Calculated maximum gap near the Fermi level and substitution energy for nitrogen-doped crystals

The maximum gap near the Fermi level and substitution energy tabulated here were calculated for 19 nitrogen-doped crystals. The calculations used LDA and were run in VASP.

| crystal | crystal structure | defect | max. gap near the Fermi level (eV) | substitution energy (eV) |
|---|---|---|---|---|
| Al2CS | R3m | N-doped, −2% biaxial strain in the (0001) plane, cell of 28 atoms | 0.959 | −2.533 |
| TiSi3C4 | P3m1 | N-doped, cell of 32 atoms | 1.006 | −2.076 |
| ZrTiPb2S2O4 | I4mm | N-doped, cell of 30 atoms | 0.954 | 2.463 |
| Cu2O | Pn-3m | N-doped, cell of 24 atoms | 0.691 | 2.493 |
| Cs2RbTaO8 | I-42m | N-doped, cell of 24 atoms | 1.814 | 2.943 |
| Rb3TaO8 | I-42m | N-doped, cell of 24 atoms | 1.752 | 2.981 |
| HfSn3O8 | C2/m | N-doped, cell of 24 atoms | 1.466 | 4.842 |
| ZrSO | P2_13 | N-doped, cell of 24 atoms | 2.205 | 4.846 |
| MgZn4CdO6 | P3m1 | N-doped, cell of 36 atoms | 0.461 | 4.872 |
| Ta2O5 | Cmmm | N-doped, cell of 28 atoms | 1.265 | 4.888 |
| NbAlO4 | Cmmm | N-doped, cell of 24 atoms | 1.143 | 5.055 |
| ZrTi2Pb3O9 | Cm | N-doped, cell of 30 atoms | 1.463 | 5.251 |
| TaNbO5 | Pm | N-doped, cell of 28 atoms | 0.988 | 5.488 |
| ZrHfTi2O8 | Cmm2 | N-doped, cell of 24 atoms | 1.997 | 5.623 |
| La3YO6 | P3m1 | N-doped, cell of 30 atoms | 3.070 | 5.652 |
| SrO | rock salt | N-doped, cell of 32 atoms | 2.184 | 5.840 |
| La2O3 | C2/m | N-doped, −2.4% biaxial strain in the (10-10) plane, cell of 40 atoms | 2.913 | 5.869 |
| MgSiO3 | C2/m | N-doped, cell of 30 atoms | 3.653 | 5.931 |
| CaHf2O5 | Cmcm | N-doped, cell of 32 atoms | 3.857 | 5.965 |

In terms of maximum gap near the Fermi level, N-doped CaHf2O5 (3.857 eV) and N-doped MgZn4CdO6 (0.461 eV) mark the two ends of the range. The maximum gap near the Fermi level and the substitution energy broadly rise together: entries whose maximum gap near the Fermi level is larger mostly have a substitution energy that is higher too. An exception is N-doped Cs2RbTaO8 compared with N-doped TaNbO5: although the maximum gap near the Fermi level of N-doped Cs2RbTaO8 is larger (1.814 eV against 0.988 eV), its substitution energy is lower (2.943 eV against 5.488 eV).